Results for volume per atom, formation energy and density of crystals that contain germanium

The table lists the volume per atom, formation energy and density of 16 crystals that contain germanium, as calculated with PBEsol in VASP 6.6.1. Unlike the other columns, the mean atomic mass follows directly from the formula.

| crystal | structure | volume per atom (Å³) | mean atomic mass (u) | formation energy (eV/atom) | density (g/cm³) |
|---|---|---|---|---|---|
| Si3GeSn2 | P3m1 | 25.0 | 65.72 | 0.1190 | 4.36 |
| Ge6TeS5 | Cm | 20.8 | 60.31 | -0.2198 | 4.82 |
| LuScSiGeO7 | P1 | 12.4 | 39.33 | -3.0111 | 5.25 |
| ZnCu2GeSe4 | I-4 | 21.5 | 72.62 | -0.3428 | 5.62 |
| Ge4SnC | Cm | 20.7 | 70.21 | 0.4428 | 5.64 |
| Ba2SrCdSiGe4 | Cm | 25.9 | 88.14 | -0.4493 | 5.65 |
| MgIn2GeO6 | P-6m2 | 11.9 | 42.26 | -1.7858 | 5.92 |
| GeSnSe2 | Cm | 24.0 | 87.32 | -0.3365 | 6.05 |
| Zr4GeO10 | I4/mmm | 10.6 | 39.83 | -3.0004 | 6.26 |
| Ni2SiGe | Pmn2_1 | 12.5 | 54.53 | -0.4774 | 7.26 |
| NiPdSiGe | P2_1/m | 13.9 | 66.46 | -0.5066 | 7.94 |
| TiTaSi2Ge2 | C2 | 14.9 | 71.71 | -0.4951 | 8.02 |
| TaVGe | P4/nmm | 14.9 | 101.51 | -0.4163 | 11.29 |
| Co3W3SiGe2 | P-6 | 12.9 | 100.18 | -0.1405 | 12.92 |
| PtGe | NiAs type | 16.9 | 133.86 | -0.4568 | 13.13 |
| Pt3Ge | I4/mcm | 15.0 | 164.47 | -0.3380 | 18.18 |

Where the volume per atom is larger, the formation energy is mostly higher too. One exception is given by Ba2SrCdSiGe4, whose volume per atom (25.9 Å³) is larger than that of Co3W3SiGe2 (12.9 Å³) while its formation energy (-0.4493 eV/atom) is lower than that of Co3W3SiGe2 (-0.1405 eV/atom).